A comparison of lattice parameter a and density across crystals of space group P2_13

For 6 crystals of space group P2_13, we collect here the lattice parameter a and density as obtained from vdW-DF-cx calculations carried out in SIESTA.

```
crystal  a (Å)  density (g/cm³)
CoSi     4.420             6.70
CoGe     4.604             8.96
RuSi     4.723             8.14
PtSi     4.938            12.31
MoGe     4.981             9.06
TaGe     5.113            12.60
```

Crystals with a higher density tend to have a larger lattice parameter a as well. Not every pair follows this pattern. Although CoGe has a higher density than RuSi, 8.96 g/cm³ versus 8.14 g/cm³, its lattice parameter a of 4.604 Å is smaller than that of RuSi, which is 4.723 Å.